## Formation energy and maximum zone-centre phonon frequency without LO shift: values for crystals that contain titanium

This table collects calculated formation energy and maximum zone-centre phonon frequency without LO shift for 11 crystals that contain titanium. All values come from vdW-DF-C09 calculations carried out in SIESTA 5.4.2.

```
crystal       structure  formation energy (eV/atom)  max. phonon at Γ, no LO shift (cm⁻¹)
Ti2Ni      antifluorite                        0.09                                261.17
TiSn          NiAs type                       −0.12                                267.47
Zr3Ti3Hg2           R32                       −0.38                                299.88
TiGe          NiAs type                       −0.46                                326.32
Ti3NiSi8          Pm-3m                       −0.14                                419.88
TiSi          NiAs type                       −0.58                                440.98
TiN           rock salt                       −2.27                                542.34
Ti3NbN4           Pm-3m                       −2.10                                592.58
HfTiN2             Pmmn                       −2.17                                682.67
Ba2TiSnO6         Fm-3m                       −3.00                                758.73
Ca2TiSnO6         Fm-3m                       −2.85                                877.75
```

Of the crystals listed, Ca2TiSnO6 has the highest maximum zone-centre phonon frequency without LO shift, at 877.75 cm⁻¹, and Ti2Ni the lowest, at 261.17 cm⁻¹. There is a general tendency for the formation energy to be lower in crystals with a higher maximum zone-centre phonon frequency without LO shift. Compared with Zr3Ti3Hg2, Ti3NiSi8 has the higher maximum zone-centre phonon frequency without LO shift (419.88 cm⁻¹ against 299.88 cm⁻¹) and yet the higher formation energy (−0.14 eV/atom against −0.38 eV/atom). The 3 crystals that contain tin have a mean maximum zone-centre phonon frequency without LO shift of 634.65 cm⁻¹, against 445.73 cm⁻¹ for the others.